### Films with (110) faces: minimum direct gap, mean nearest-neighbour distance and ionisation energy

The numbers below are calculated, not measured: minimum direct gap, mean nearest-neighbour distance and ionisation energy for 11 films with (110) faces, obtained with r2SCAN+D4 in the unnamed code.

| crystal | crystal structure | film | minimum direct gap (eV) | mean nearest-neighbour distance (Å) | ionisation energy (eV) |
|---|---|---|---|---|---|
| MgZnO2(110) | P4/mmm | 17.0 Å | 3.5 | 2.108 | 4.589 |
| ZnCdO2(110) | P4/mmm | 9.0 Å | 2.0 | 2.160 | 4.650 |
| MgO(110) | rock salt | 9.0 Å | 2.7 | 2.025 | 4.835 |
| Mg3ZnO4(110) | P4/mmm | 10.6 Å | 3.6 | 2.092 | 4.899 |
| GaSb(110) | zinc blende | 4.4 Å | 1.6 | 2.602 | 4.992 |
| ZnTe(110) | zinc blende | 13.1 Å | 2.2 | 2.602 | 5.395 |
| CdTe(110) | zinc blende | 14.0 Å | 1.7 | 2.792 | 5.526 |
| BeTe(110) | zinc blende | 5.9 Å | 2.3 | 2.387 | 5.677 |
| BP(110) | zinc blende | 11.3 Å | 1.4 | 1.929 | 5.736 |
| AgGaS2(110) | I-42d | 10.2 Å | 2.2 | 2.303 | 6.214 |
| MgF2(110) | rutile | 9.8 Å | 6.9 | 1.941 | 9.212 |

In this set, MgF2(110) has the highest ionisation energy, 9.212 eV, and MgZnO2(110) the lowest, 4.589 eV. There is no clear trend linking ionisation energy and minimum direct gap among the entries here. Among the 4 crystals that contain oxygen, the mean ionisation energy is 4.743 eV. The remaining crystals give 6.107 eV.